## Computed density of states near the Fermi level and Fermi velocity of selected crystals of the Cu3Au type

The table lists the density of states near the Fermi level and Fermi velocity of 6 crystals of the Cu3Au type, calculated with AM05 in SIESTA. The calculations used crystal structures relaxed with PBE. Unlike the other columns, the mean atomic mass is not calculated but taken from the formula.

```
crystal  DOS within 0.2 eV of the Fermi level (states/eV per atom)  mean atomic mass (u)  mean Fermi velocity (×10⁵ m/s)
VPd3                                                          1.22                    93                            2.20
Ni3Pd                                                         1.78                    71                            2.50
ScPt3                                                         0.72                   158                            3.81
ScPd3                                                         0.60                    91                            3.91
HfRh3                                                         0.93                   122                            4.14
LaPd3                                                         0.24                   115                            7.57
```

A higher density of states near the Fermi level usually goes together with a lower Fermi velocity in this table. Ni3Pd has a higher density of states near the Fermi level than VPd3 (1.78 states/eV per atom against 1.22 states/eV per atom), but its Fermi velocity is higher (2.50 ×10⁵ m/s against 2.20 ×10⁵ m/s). The Fermi velocity ranges from 2.20 ×10⁵ m/s for VPd3 to 7.57 ×10⁵ m/s for LaPd3.